Density, maximum zone-centre phonon frequency without LO shift and volume per atom for a set of crystals that contain tin

Below are 13 crystals that contain tin with their density, maximum zone-centre phonon frequency without LO shift and volume per atom. Each value was calculated in UPET 0.3.1 with PET-MAD-S 1.6.

\begin{tabular}{lrrrr}
\hline
crystal & structure & density (g/cm³) & max. phonon at Γ, no LO shift (cm⁻¹) & volume per atom (Å³) \\
\hline
Si3SnC4 & Cm & 4.442 & 843.5 & 11.729 \\
HfSnO4 & Cmmm & 8.111 & 777.2 & 12.324 \\
Sn2CN4 & Pm & 5.684 & 1302.5 & 12.748 \\
Si3GeSnC3 & Cm & 4.682 & 720.9 & 13.816 \\
GeSn2N4 & Pm & 5.752 & 842.9 & 15.098 \\
ZnSn2F6 & Immm & 5.024 & 441.1 & 15.307 \\
AuSn & NiAs type & 11.417 & 160.2 & 22.957 \\
GeSn4C & Cm & 6.054 & 586.6 & 25.575 \\
Zn5SnTeSe5 & P3m1 & 5.165 & 239.5 & 25.938 \\
Ge3Sn & P3m1 & 5.346 & 273.2 & 26.136 \\
Sn4PbSe5 & I4/mmm & 6.417 & 149.1 & 27.866 \\
Cs2BaSnBr2Cl4 & I4/mmm & 3.373 & 248.3 & 40.540 \\
Na2SnPbI6 & P4/mmm & 3.862 & 128.9 & 48.723 \\
\hline
\end{tabular}

Crystals with a larger volume per atom mostly have a lower maximum zone-centre phonon frequency without LO shift. There are exceptions. Compare Ge3Sn and AuSn. Ge3Sn has the larger volume per atom, 26.136 Å³ against 22.957 Å³. But its maximum zone-centre phonon frequency without LO shift is higher, 273.2 cm⁻¹ against 160.2 cm⁻¹.

Not all of these crystals may be possible to make. Calculations of this kind do not show this. Some exist only on paper.